Crystals that contain zinc: minimum direct gaps

We calculated the minimum direct gaps of 13 crystals that contain zinc with revTPSS. The calculations used VASP. The table gives the results. Structural relaxation was done separately, with PBEsol. Mean atomic masses are taken from the formula alone.

\begin{tabular}{lrr}
\hline
crystal & mean atomic mass (u) & minimum direct gap (eV) \\
\hline
Mg3Zn2Se2S3 (R3m) & 45.8 & 2.3 \\
Mg2Zn3Cd3O8 (P3m1) & 44.4 & 0.3 \\
ZnSn2O5 (Cmcm) & 47.8 & 1.3 \\
BaZnSO (Cmcm) & 62.7 & 2.6 \\
MgZnO2 (Pmn2\_1) & 30.4 & 1.8 \\
Mg4ZnO5 (I4/m) & 24.3 & 3.9 \\
MgZnO2 (P3m1) & 30.4 & 1.7 \\
MgZn3Se4 (R3m) & 67.0 & 1.7 \\
LaZn2SbO6 (R-3) & 48.7 & 2.9 \\
Zn5SeS4 (R3m) & 53.4 & 1.8 \\
ZnBe3Cd2Te3Se3 (P31m) & 78.1 & 1.6 \\
ZnO (rock salt) & 40.7 & 2.2 \\
MgZnO2 (R3m) & 30.4 & 1.4 \\
\hline
\end{tabular}

No clear trend connects the mean atomic mass with the minimum direct gap in this set. With similar mean atomic masses of 47.8 u and 48.7 u, ZnSn2O5 and LaZn2SbO6 still differ in minimum direct gap, at 1.3 eV and 2.9 eV. The largest minimum direct gap in the table belongs to Mg4ZnO5 (3.9 eV). The smallest minimum direct gap belongs to Mg2Zn3Cd3O8 (0.3 eV).